In this section I turn to 10 crystals of space group P3m1 that contain tin. Their density and volume per atom, as listed below, come from calculations with PBEsol that I carried out in Quantum ESPRESSO. I have included the mean atomic mass for reference. It is taken from the formula, not computed.

| crystal | density (g/cm³) | volume per atom (Å³) | mean atomic mass (u) |
|---|---|---|---|
| CsKSn2P2 | 4.257 | 30.648 | 78.56 |
| GeSn4C3 | 6.542 | 18.514 | 72.94 |
| Ge6SnC | 5.590 | 21.034 | 70.81 |
| Si4Ge3Sn | 4.145 | 22.482 | 56.12 |
| SrGaSnH | 5.415 | 21.242 | 69.27 |
| InSn | 7.502 | 25.844 | 116.76 |
| Ge3Sn | 5.449 | 25.643 | 84.15 |
| GeSnC | 5.547 | 20.293 | 67.78 |
| Ge11Sn | 5.339 | 23.785 | 76.47 |
| TiSn2C3 | 6.232 | 14.270 | 53.55 |

- The largest volume per atom in the table belongs to CsKSn2P2 and the smallest to TiSn2C3.
- By and large, volume per atom and mean atomic mass move in the same direction in this table.
- Consider Si4Ge3Sn and GeSn4C3. The volume per atom is 22.482 Å³ for Si4Ge3Sn and 18.514 Å³ for GeSn4C3, so Si4Ge3Sn has the larger volume per atom. Its mean atomic mass, however, is lower: 56.12 u, as against 72.94 u.